For 6 crystals of the CsCl type we calculated mean nearest-neighbour distance, density of states near the Fermi level and elastic constant C44 with LDA, using the unnamed plane-wave code, and collected the results in the table.

```
crystal  mean nearest-neighbour distance (Å)  DOS within 0.2 eV of the Fermi level (states/eV per atom)  C44 (GPa)
FePd                                   2.567                                                       1.51         98
MnPd                                   2.623                                                       0.65        102
YRh                                    2.901                                                       0.55         41
MnFe                                   2.374                                                       1.18        180
MnMo                                   2.539                                                       1.47         89
FeCo                                   2.394                                                       0.87        156
```

Crystals with a larger mean nearest-neighbour distance mostly have a lower elastic constant C44. The tendency does not hold for MnPd and MnMo. The mean nearest-neighbour distance of MnPd is larger, at 2.623 Å against 2.539 Å, but its elastic constant C44 is higher: 102 GPa against 89 GPa. Of the crystals in the table, 3 contain iron. Their mean elastic constant C44 is 145 GPa, and that of the others is 77 GPa.